# Crystals of space group P2/m that contain antimony: maximum zone-centre phonon frequency without LO shift, lattice parameter b, minimum optical phonon frequency and bulk modulus

This table covers maximum zone-centre phonon frequency without LO shift, lattice parameter b, minimum optical phonon frequency and bulk modulus for 6 crystals of space group P2/m that contain antimony. The numbers come from calculations. They were run in the unnamed plane-wave code with PBEsol.

```
crystal     max. phonon at Γ, no LO shift (cm⁻¹)   b (Å)  min. optical phonon at Γ (cm⁻¹)  bulk modulus (GPa)
MnCoSb4                                      279  3.2935                             88.0                  91
BaSrMg4Sb4                                   259  4.7328                             65.0                  40
SrEuMg4Sb4                                   259  4.6943                             64.4                  42
SrCaMg4Sb4                                   264  4.6730                             61.9                  42
SrYbMg4Sb4                                   263  4.6763                             59.3                  42
TaSbO5                                       965  3.8134                            -83.9                 149
```

The top value of the lattice parameter b belongs to BaSrMg4Sb4: 4.7328 Å. The bottom value belongs to MnCoSb4: 3.2935 Å. Compare the maximum zone-centre phonon frequency without LO shift with the lattice parameter b. Crystals with a higher maximum zone-centre phonon frequency without LO shift mostly have a smaller lattice parameter b. This is a tendency, not a rule. Not every pair fits. TaSbO5 has the higher maximum zone-centre phonon frequency without LO shift, 965 cm⁻¹ compared with 279 cm⁻¹ for MnCoSb4. Its lattice parameter b, 3.8134 Å, is larger than the 3.2935 Å of MnCoSb4. The table lists frequencies as negative numbers in some rows. By convention, a negative value marks an imaginary frequency. So the structure is not stable in this form.